# The volume per atom and minimum direct gap of crystals of space group P-3m1 from calculation

Each row of the table is one of 11 crystals of space group P-3m1. The columns give the volume per atom and minimum direct gap. All entries were obtained with PBE in VASP 6.6.1.

| crystal | volume per atom (Å³) | minimum direct gap (eV) |
|---|---|---|
| Y3C2I | 21.020 | 0.3 |
| Sc3C2I | 17.155 | 0.6 |
| Hf2SN2 | 14.326 | 2.0 |
| RbAgI2 | 38.686 | 2.2 |
| LaAl2BiO6 | 13.497 | 2.5 |
| Ti2SnPb3O9 | 13.101 | 2.6 |
| La2SO2 | 19.910 | 3.2 |
| Ba2SrZr3O9 | 14.986 | 3.4 |
| Sr3Zr2HfO9 | 14.427 | 3.6 |
| BaSr2MgGe2O8 | 14.423 | 3.7 |
| Cs2SnF6 | 20.697 | 5.3 |

The largest minimum direct gap in the table belongs to Cs2SnF6, with 5.3 eV. The smallest belongs to Y3C2I, with 0.3 eV. In this table, the minimum direct gap does not follow the volume per atom in any clear way. Y3C2I and Cs2SnF6 are close in volume per atom, with 21.020 Å³ and 20.697 Å³. They are far apart in minimum direct gap, with 0.3 eV and 5.3 eV. Taken together, the 3 crystals that contain iodine average 1.0 eV in minimum direct gap. The remaining crystals average 3.3 eV.